# Calculated defect formation energy, gap between filled and empty levels and maximum shift of a host atom for point defects in crystals that contain zinc

The table below lists the defect formation energy, gap between filled and empty levels and maximum shift of a host atom of 8 point defects in crystals that contain zinc, all calculated with PBEsol in the unnamed plane-wave code.

| crystal | crystal structure | defect | defect formation energy (eV) | gap between filled and empty levels (eV) | max. shift of a host atom (Å) |
|---|---|---|---|---|---|
| InGaZnO4 | Imma | Zn-on-In antisite, cell of 28 atoms | 1.9 | 0.00 | 0.08 |
| Zn3Cd2Te2S3 | R3m | Te vacancy (site 2 of 2), cell of 29 atoms | 2.9 | 0.72 | 0.98 |
| MgZn7O8 | P3m1 | O vacancy (site 7 of 8), cell of 47 atoms | 3.8 | 1.07 | 0.32 |
| MgZnCd2S4 | Pm | Cu interstitial, cell of 33 atoms | 2.3 | 0.00 | 0.20 |
| ZnO | P4_2/mnm | Cu interstitial, cell of 33 atoms | 2.4 | 0.00 | 0.47 |
| Zn3Hg2S5 | R3m | Hg-on-S antisite (site 2 of 5), cell of 30 atoms | 4.0 | 0.00 | 0.28 |
| Zn5CdTeSe5 | Cm | Se interstitial, cell of 37 atoms | 1.7 | 0.86 | 1.08 |
| Zn2CdO3 | Cmc2_1 | Cd interstitial, cell of 25 atoms | 3.2 | 0.13 | 1.93 |

If you compare the defect formation energy column with the gap between filled and empty levels column, there is no clear pattern between them in this set. In this set, the Hg-on-S antisite in Zn3Hg2S5 has the highest defect formation energy, 4.0 eV, and the Se interstitial in Zn5CdTeSe5 the lowest, 1.7 eV.